**Calculated density, mean nearest-neighbour distance and Poisson's ratio for a set of crystals of space group Pmma**

Below are 7 crystals of space group Pmma with their density, mean nearest-neighbour distance and Poisson's ratio. The values were calculated with HSE06, using the unnamed plane-wave code.

| crystal | density (g/cm³) | mean nearest-neighbour distance (Å) | Poisson's ratio |
|---|---|---|---|
| ZrTaV4 | 8.47 | 2.610 | 0.3926 |
| TaVB4 | 9.05 | 1.934 | 0.1931 |
| VWB4 | 9.41 | 1.924 | 0.2523 |
| ZrTaN2 | 11.22 | 2.233 | 0.2597 |
| TaMoN2 | 12.47 | 2.171 | 0.2711 |
| CoW | 15.92 | 2.559 | 0.3583 |
| IrW | 21.22 | 2.711 | 0.2714 |

ZrTaV4 has the highest Poisson's ratio in the table (0.3926). The lowest Poisson's ratio belongs to TaVB4 (0.1931). In most cases, the crystal with the larger mean nearest-neighbour distance also has the higher Poisson's ratio. Not every pair follows the tendency. TaVB4 has a larger mean nearest-neighbour distance than VWB4 (1.934 Å against 1.924 Å), yet its Poisson's ratio of 0.1931 is lower than the 0.2523 of VWB4.